# Computed mean nearest-neighbour distance, isotopically pure lattice thermal conductivity at 300 K and formation energy for crystals of two elements

Calculated values of mean nearest-neighbour distance, isotopically pure lattice thermal conductivity at 300 K and formation energy for 10 crystals of two elements are given below. All runs used r2SCAN in the unnamed code.

| crystal | mean nearest-neighbour distance (Å) | lattice thermal conductivity at 300 K, single isotopes (W/(m K)) | formation energy (eV/atom) |
|---|---|---|---|
| InSb (zinc blende) | 2.839 | 17 | -0.2456 |
| InN (wurtzite) | 2.161 | 131 | -0.0981 |
| CaF2 (fluorite) | 2.355 | 11 | -4.2454 |
| Al2O3 (Cmc2_1) | 1.723 | 33 | -3.2134 |
| InP (zinc blende) | 2.558 | 79 | -0.3770 |
| CuP2 (P2_1/c) | 2.214 | 3 | -0.1702 |
| Ta2O5 (Pbam) | 1.857 | 3 | -2.9745 |
| Al2O3 (R-3c) | 1.856 | 36 | -3.3107 |
| CaF2 (Pnnm) | 2.247 | 8 | -4.1624 |
| AuP2 (P2_1/c) | 2.265 | 3 | -0.0615 |

No clear relation between the isotopically pure lattice thermal conductivity at 300 K and the formation energy was seen in this table. For the 3 crystals that contain indium, the mean isotopically pure lattice thermal conductivity at 300 K came to 76 W/(m K). For the remaining crystals it came to 14 W/(m K).